Density, maximum zone-centre phonon frequency without LO shift, elastic constant C13 and elastic constant C33 for crystals of space group P4/mmm

Calculated values of density, maximum zone-centre phonon frequency without LO shift, elastic constant C13 and elastic constant C33 are reported here for 8 crystals of space group P4/mmm. They were obtained with SevenNet at the SevenNet-l3i5 level.

| crystal | density (g/cm³) | max. phonon at Γ, no LO shift (cm⁻¹) | C13 (GPa) | C33 (GPa) |
|---|---|---|---|---|
| TiTaRu2 | 11.7 | 208.4 | 238.98 | 301 |
| CoWSi4 | 6.8 | 396.3 | 187.16 | 323 |
| Ti2PtRh | 10.5 | 254.3 | 169.88 | 272 |
| Al2CoRu | 7.0 | 347.4 | 140.37 | 288 |
| Mg2ZnCdO4 | 5.5 | 532.8 | 117.57 | 241 |
| Ca2TaAlO6 | 5.4 | 788.7 | 98.84 | 260 |
| Al4NiCu | 4.0 | 388.9 | 84.70 | 138 |
| YCd4SbO4 | 6.4 | 419.6 | 45.50 | 88 |

TiTaRu2 shows the highest elastic constant C13 of all entries, 238.98 GPa. At the other end of the range lies YCd4SbO4, with 45.50 GPa. In most cases, a crystal whose elastic constant C13 is higher also has an elastic constant C33 that is higher. The trend does not hold for TiTaRu2 and CoWSi4. The elastic constant C13 is higher for TiTaRu2 (238.98 GPa) than for CoWSi4 (187.16 GPa), but the elastic constant C33 of TiTaRu2, 301 GPa, is lower than the 323 GPa of CoWSi4. Averaged over the 3 crystals that contain oxygen, the elastic constant C13 is 87.30 GPa. For the other crystals the average is 164.22 GPa.